## Crystals of four elements: volume per atom, band gap and density

The table lists volume per atom, band gap and density for 10 crystals of four elements, calculated with r2SCAN+D3(BJ) in the unnamed code. Unlike the other columns, the mean atomic mass does not come from the calculations but from the formula.

| crystal | structure | volume per atom (Å³) | band gap (eV) | mean atomic mass (u) | density (g/cm³) |
|---|---|---|---|---|---|
| Ga2In2Se3S | P3m1 | 26.2 | 0.95 | 79.8 | 5.1 |
| BaCdPF | P4/nmm | 22.1 | 1.45 | 74.9 | 5.6 |
| AgHgAsO3 | Cc | 14.7 | 1.91 | 71.9 | 8.1 |
| Cu6Hg3As4S12 | R3 | 20.0 | 0.61 | 66.7 | 5.5 |
| CdCuSn2O4 | P4mm | 14.5 | 0.00 | 59.7 | 6.8 |
| ScGaIn2N4 | I-4 | 14.0 | 1.92 | 50.0 | 5.9 |
| AlB5AsN5 | Cm | 12.4 | 0.00 | 18.8 | 2.5 |
| ScAl2B3N6 | P-6m2 | 12.6 | 0.00 | 17.9 | 2.4 |
| H3C4S3N | P2_1/c | 13.4 | 0.63 | 14.7 | 1.8 |
| H9C14NO | P2_1/c | 9.2 | 0.61 | 8.3 | 1.5 |

Of all entries, Ga2In2Se3S shows the largest volume per atom (26.2 Å³) and H9C14NO the smallest (9.2 Å³). Volume per atom and mean atomic mass tend to move together here. Crystals with a larger volume per atom mostly show a higher mean atomic mass. H3C4S3N and AlB5AsN5 do not follow this tendency. H3C4S3N has the larger volume per atom (13.4 Å³ against 12.4 Å³), but its mean atomic mass is lower (14.7 u against 18.8 u). The mean volume per atom is 12.3 Å³ among the 5 crystals that contain nitrogen and 19.5 Å³ among the rest.